## Calculated Young's modulus, lattice parameter c and maximum zone-centre phonon frequency without LO shift of crystals with the wurtzite structure

The table lists 14 crystals with the wurtzite structure with their Young's modulus, lattice parameter c and maximum zone-centre phonon frequency without LO shift. We calculate all values with PET-OMat-S in UPET.

| crystal | Young's modulus (GPa) | c (Å) | max. phonon at Γ, no LO shift (cm⁻¹) |
|---|---|---|---|
| LiCl | 24 | 6.289 | 368.52 |
| CdTe | 34 | 7.667 | 134.26 |
| CdSe | 43 | 7.158 | 174.42 |
| CdS | 47 | 6.832 | 281.33 |
| CuO | 57 | 5.340 | 455.99 |
| InAs | 64 | 7.174 | 198.96 |
| GeSn | 67 | 7.201 | 219.95 |
| AlAs | 101 | 6.635 | 351.15 |
| SiGe | 125 | 6.500 | 397.60 |
| InN | 144 | 5.794 | 536.24 |
| SnC | 217 | 5.868 | 614.55 |
| AlN | 304 | 5.012 | 707.86 |
| SiC | 431 | 5.072 | 805.94 |
| BN | 837 | 4.222 | 1111.09 |

LiCl shows the lowest Young's modulus, 24 GPa. BN shows the highest, 837 GPa. The table shows a trend. The maximum zone-centre phonon frequency without LO shift is usually higher in crystals whose Young's modulus is higher. An exception is InAs against LiCl: InAs has the higher Young's modulus of the two (64 GPa against 24 GPa), yet its maximum zone-centre phonon frequency without LO shift of 198.96 cm⁻¹ is lower than that of LiCl (368.52 cm⁻¹). Group the crystals. Those that contain nitrogen (3 of them) average 428 GPa in Young's modulus. The remaining ones average 110 GPa. Replace one element by the next one down its group: CdS 47 GPa, CdSe 43 GPa, CdTe 34 GPa. The Young's modulus decreases at each step.